**Computed mean nearest-neighbour distance, effective electron mass and density for a set of crystals that contain tellurium**

Using rev-vdW-DF2 as implemented in VASP 6.6.1, we computed the mean nearest-neighbour distance, effective electron mass and density of 7 crystals that contain tellurium, and the table shows them side by side.

| crystal | structure | mean nearest-neighbour distance (Å) | electron mass (mₑ) | density (g/cm³) |
|---|---|---|---|---|
| Sn8Te2Se5S | Pm | 2.79 | 0.21 | 6.0 |
| Bi2TeSe2 | R-3m | 2.97 | 0.12 | 7.6 |
| P8TeSe11 | P1 | 2.34 | 0.71 | 4.1 |
| Ge4TeSe3 | P4mm | 2.65 | 0.20 | 5.6 |
| Zn5Sn3TeSe7 | Pm | 2.51 | 0.38 | 5.1 |
| W2TeSe3 | P-3m1 | 2.58 | 0.59 | 9.3 |
| Mo4Te4SeS3 | Pm | 2.53 | 0.59 | 6.7 |

Across the table, mean nearest-neighbour distances run from 2.34 Å for P8TeSe11 to 2.97 Å for Bi2TeSe2. Sorting the table by effective electron mass reveals a broad trend: crystals with a larger effective electron mass mostly have a smaller mean nearest-neighbour distance. W2TeSe3 and Zn5Sn3TeSe7 do not fit the pattern. The effective electron mass of W2TeSe3, 0.59 mₑ, is larger than that of Zn5Sn3TeSe7, 0.38 mₑ, but its mean nearest-neighbour distance is larger: 2.58 Å versus 2.51 Å.

Not all of these crystals are known to be makeable. Calculations like these cannot settle that, and some of the crystals exist only on paper.